# Crystals that contain silver with their computed degree of spin polarisation near the Fermi level and formation energy

Listed are 18 crystals that contain silver together with their degree of spin polarisation near the Fermi level and formation energy. The numbers come from calculations with PBEsol, run in VASP 6.6.1.

```
crystal       structure  degree of spin polarisation (%)  formation energy (eV/atom)
Mn2AgAuAs2        P-4m2                               15                       0.130
Fe6NiAg           P-6m2                               16                       0.280
MnAg2GeTe4        I-42m                               26                       0.169
CoAg4PdSn2           Pm                               32                      −0.017
AgPd2Ru         Heusler                               35                       0.394
In2Co3Ag3Bi2       Pmm2                               37                       0.245
LaMn2Ag3         P6/mmm                               43                       0.151
Co2Cu2Ag           R-3m                               45                       0.168
Ni3Ag4Ir            R3m                               46                       0.256
CeMg4Ag2Pt         R-3m                               58                      −0.224
AlCo2Ag3           P2/m                               63                       0.188
CoCu3Ag            Imm2                               65                       0.210
CoCuAg2            C2/m                               68                       0.333
CoAg3              Imm2                               70                       0.328
CoAg               P2/m                               73                       0.437
Co2Ni2Ag           R-3m                               74                       0.231
MnAgBr2             R3m                               81                      −0.106
TiCo2Ag          P4/mmm                               82                      −0.045
```

Of all entries, TiCo2Ag has the highest degree of spin polarisation near the Fermi level (82 %) and Mn2AgAuAs2 has the lowest degree of spin polarisation near the Fermi level (15 %). If you sort the entries by degree of spin polarisation near the Fermi level, the formation energy does not follow any clear pattern. For the 10 entries that contain cobalt, the degree of spin polarisation near the Fermi level averages 61 %. For all other entries the average is 40 %.